Using VASP at the LDA level, we obtain the band gap and birefringence of 7 crystals that contain tin, listed in the table. The structures come from a prior relaxation with r2SCAN. The formula fixes the mean atomic mass, so this column is not a calculated result.

| crystal | structure | band gap (eV) | birefringence, extraordinary less ordinary index | mean atomic mass (u) |
|---|---|---|---|---|
| CaMgSn2O6 | R3 | 2.74 | -0.1057 | 39.8 |
| MgSnO3 | R-3 | 2.79 | -0.0927 | 38.2 |
| SnS2 | Fd-3m | 1.06 | 0.0000 | 60.9 |
| SnO2 | P3_221 | 1.74 | 0.0413 | 50.2 |
| Zn2SiSnO6 | R3 | 2.17 | -0.0289 | 37.4 |
| ZnSnO3 | R-3 | 1.51 | -0.0632 | 46.4 |
| CaSnO3 | R-3 | 3.08 | -0.0814 | 41.4 |

Sorting by band gap, we find that the birefringence mostly falls as the band gap rises. CaSnO3 departs from this tendency. Its band gap is larger than that of CaMgSn2O6 (3.08 eV against 2.74 eV), but its birefringence is higher (-0.0814 against -0.1057). The birefringence spans from -0.1057 for CaMgSn2O6 to 0.0413 for SnO2.